**Computed band gap, transverse speed of sound and elastic constant C11: crystals that contain bromine**

For this exercise we took 9 crystals that contain bromine and calculated their band gap, transverse speed of sound and elastic constant C11 with PBE, using VASP 6.6.1. The results are in the table. We did not calculate the mean atomic mass. It came straight from the formula of each crystal.

\begin{tabular}{lrrrrr}
\hline
crystal & structure & band gap (eV) & transverse speed of sound (km/s) & C11 (GPa) & mean atomic mass (u) \\
\hline
Mg2PBr & P3m1 & 1.83 & 2.6 & 91.87 & 39.9 \\
Cs2Na2PBr & P4mm & 0.41 & 1.4 & 28.74 & 70.4 \\
RbKBr2 & P4/mmm & 3.89 & 1.4 & 35.74 & 71.1 \\
RbGeBr3 & cubic perovskite & 0.66 & 1.8 & 48.94 & 79.6 \\
Rb2SnBr6 & Fm-3m & 1.31 & 1.1 & 13.68 & 85.5 \\
Cs2AlAgBr6 & Fm-3m & 1.19 & 1.1 & 25.58 & 88.0 \\
Ba3CaBr8 & Pm-3m & 3.89 & 1.3 & 49.65 & 90.9 \\
CsRbBr2 & R-3m & 4.21 & 1.3 & 18.04 & 94.5 \\
RbPb2PBr2 & P-6m2 & 0.28 & 1.5 & 38.28 & 115.1 \\
\hline
\end{tabular}

As a rule, a higher transverse speed of sound went along with a higher elastic constant C11 in this table. The rule was a tendency, and it had exceptions. The trend breaks for Cs2Na2PBr and Ba3CaBr8. Although the transverse speed of sound of Cs2Na2PBr is higher (1.4 km/s, compared with 1.3 km/s for Ba3CaBr8), the elastic constant C11 of Cs2Na2PBr is lower (28.74 GPa, compared with 49.65 GPa). Of all the crystals, Mg2PBr had the highest elastic constant C11 (91.87 GPa), while Rb2SnBr6 had the lowest (13.68 GPa). The mean elastic constant C11 was 24.12 GPa for the 3 crystals that contain caesium and 46.36 GPa for all the others.